## Table of maximum zone-centre phonon frequency without LO shift, volume per atom and minimum optical phonon frequency for crystals that contain germanium

The table below lists the maximum zone-centre phonon frequency without LO shift, volume per atom and minimum optical phonon frequency of 17 crystals that contain germanium, all of which I calculated with PET-OMat-S+D3(BJ) in UPET.

\begin{tabular}{lrrrr}
\hline
crystal & structure & max. phonon at Γ, no LO shift (cm⁻¹) & volume per atom (Å³) & min. optical phonon at Γ (cm⁻¹) \\
\hline
SiGeO4 & Cmmm & 861.85 & 8.712 & 147 \\
SiGeN2 & P3m1 & 888.41 & 12.963 & 145 \\
SrGaGeH & P3m1 & 1157.07 & 18.699 & 125 \\
GeSiC2 & P6\_3mc & 888.62 & 11.076 & 121 \\
Ru4SiGe3 & R3 & 408.57 & 13.808 & 121 \\
GeO2 & P4\_2/mnm & 800.96 & 9.591 & 114 \\
Ge3Sn3N8 & Imm2 & 805.33 & 11.710 & 108 \\
Zr3Si6Ge3N16 & P1 & 992.01 & 12.373 & 106 \\
Zn2GeSnN4 & Pc & 702.82 & 12.515 & 104 \\
ZrGe5N8 & R-3m & 820.66 & 10.721 & 85 \\
Zr3Ge3N8 & R3 & 798.16 & 12.673 & 75 \\
SiGeP2 & P3m1 & 507.26 & 22.812 & 74 \\
MgGeAs2 & I-42d & 296.28 & 24.577 & 63 \\
GeSnAs2 & R3m & 246.30 & 29.482 & 35 \\
GeSnBi4Te8 & Cm & 162.51 & 32.500 & 25 \\
TiGeTe6 & C2/m & 294.06 & 28.153 & 23 \\
Ti3GeO8 & P312 & 1006.28 & 22.115 & 12 \\
\hline
\end{tabular}

There is a rough trend in the table. The crystals with a larger volume per atom usually have a lower minimum optical phonon frequency. I noticed at least one case that does not fit. With 18.699 Å³, the volume per atom of SrGaGeH is larger than the 10.721 Å³ of ZrGe5N8, but the minimum optical phonon frequency of SrGaGeH is higher, at 125 cm⁻¹ against 85 cm⁻¹. SiGeN2 and GeO2 also do not follow the pattern. With 12.963 Å³, SiGeN2 has the larger volume per atom of the two (GeO2 has 9.591 Å³), but its minimum optical phonon frequency is higher: 145 cm⁻¹ for SiGeN2 and 114 cm⁻¹ for GeO2. I should point out that these calculations cannot tell whether every one of these crystals can be made. Some of them exist only on paper.